# Computed mean nearest-neighbour distance, c-axis Drude plasma energy, minimum optical phonon frequency and basal-plane product of resistivity and mean free path for a set of crystals that contain antimony

This table contains 6 crystals that contain antimony. Their mean nearest-neighbour distance, c-axis Drude plasma energy, minimum optical phonon frequency and basal-plane product of resistivity and mean free path were not taken from experiment but calculated with PBEsol in VASP.

\begin{tabular}{lrrrrr}
\hline
crystal & structure & mean nearest-neighbour distance (Å) & c-axis Drude plasma energy (eV) & min. optical phonon at Γ (cm⁻¹) & basal-plane product of resistivity and mean free path (×10⁻¹⁶ Ω m²) \\
\hline
MgSb2 & I4/mcm & 2.918 & 7.162 & -41 & 16.5 \\
AgSb & WC type & 2.980 & 7.112 & 54 & 8.0 \\
GaAuPdSb & P3m1 & 2.659 & 5.551 & 67 & 11.7 \\
CuAgPdSb & P3m1 & 2.670 & 6.326 & 68 & 9.1 \\
InAuPdSb & P3m1 & 2.745 & 5.052 & 76 & 12.2 \\
In2SbP & R-3m & 2.810 & 6.285 & 79 & 10.5 \\
\hline
\end{tabular}

The c-axis Drude plasma energy ranges from 5.052 eV for InAuPdSb to 7.162 eV for MgSb2. The minimum optical phonon frequency and the c-axis Drude plasma energy largely run in opposite directions: the higher the c-axis Drude plasma energy, the lower the minimum optical phonon frequency in most cases. Against this tendency, the minimum optical phonon frequency of CuAgPdSb (68 cm⁻¹) is higher than that of GaAuPdSb (67 cm⁻¹), even though the c-axis Drude plasma energy of CuAgPdSb (6.326 eV) is higher than that of GaAuPdSb (5.551 eV). MgSb2 and AgSb have nearly the same c-axis Drude plasma energy (7.162 eV and 7.112 eV), but clearly different values of the minimum optical phonon frequency (-41 cm⁻¹ and 54 cm⁻¹). The 3 crystals that contain palladium have a mean c-axis Drude plasma energy of 5.643 eV, the remaining ones a mean of 6.853 eV.

A negative value in the frequency column is to be read as an imaginary frequency. It follows that the structure is not stable in this form.